**Defect formation energy, maximum atomic spin moment, outward shift of the neighbours and maximum gap near the Fermi level across point defects in crystals that contain lithium**

We calculate the defect formation energy, maximum atomic spin moment, outward shift of the neighbours and maximum gap near the Fermi level of 11 point defects in crystals that contain lithium with PBE in the unnamed plane-wave code and collect the values in the table below.

| crystal | crystal structure | defect | defect formation energy (eV) | max. spin moment of an atom (μB) | mean outward shift of neighbours (Å) | max. gap near the Fermi level (eV) |
|---|---|---|---|---|---|---|
| LiHO | – | Li vacancy, sheet, cell of 23 atoms | 5.023 | 0.1 | 0.175 | 3.82 |
| LiF | rock salt | Li vacancy, cell of 31 atoms | 6.627 | 0.1 | 0.099 | 8.87 |
| Na2LiRh3O6 | C2/m | Na vacancy, cell of 35 atoms | 1.863 | 0.1 | 0.023 | 1.17 |
| LiNbO3 | R3c | Li vacancy, cell of 39 atoms | 5.023 | 0.1 | 0.114 | 3.34 |
| Li4SiO4 | P-1 | Li vacancy (site 1 of 4), cell of 53 atoms | 4.629 | 0.1 | 0.198 | 4.82 |
| Li3N | P6/mmm | Li vacancy (2-fold site), +1% biaxial strain in the (0001) plane, cell of 31 atoms | 2.754 | 0.3 | 0.056 | 1.01 |
| Li2TiF6 | P4_2/mnm | F vacancy (site 1 of 2), cell of 35 atoms | 4.802 | 0.4 | 0.288 | 4.60 |
| Li2CuWMoO8 | P1 | Cu-on-Li antisite (site 2 of 2), cell of 26 atoms | 3.128 | 0.5 | -0.029 | 1.06 |
| LiTaO3 | R3c | Ta vacancy, cell of 39 atoms | 17.778 | 0.8 | 0.279 | 2.44 |
| NaLiCr2O4 | P-1 | Cr vacancy, cell of 31 atoms | 3.581 | 2.3 | 0.158 | 0.85 |
| Li2MgMn3O8 | R-3m | Mg-on-Mn antisite, cell of 56 atoms | 1.042 | 2.4 | 0.143 | 0.90 |

Crystals with a larger maximum gap near the Fermi level mostly have a smaller maximum atomic spin moment. The F vacancy in Li2TiF6 breaks the pattern relative to the Na vacancy in Na2LiRh3O6. Its maximum gap near the Fermi level is larger (4.60 eV against 1.17 eV), and still its maximum atomic spin moment is larger (0.4 μB against 0.1 μB). The tendency fails again for the Ta vacancy in LiTaO3 against the Li vacancy in Li3N. With 2.44 eV, the Ta vacancy in LiTaO3 has a larger maximum gap near the Fermi level than the Li vacancy in Li3N with 1.01 eV, while its maximum atomic spin moment, 0.8 μB, is larger than the 0.3 μB of the Li vacancy in Li3N. The Li vacancy in LiF has the largest maximum gap near the Fermi level in the table, 8.87 eV, and the Cr vacancy in NaLiCr2O4 the smallest, 0.85 eV.

The defects are neutral, and their energies refer to atoms exchanged with the pure elements.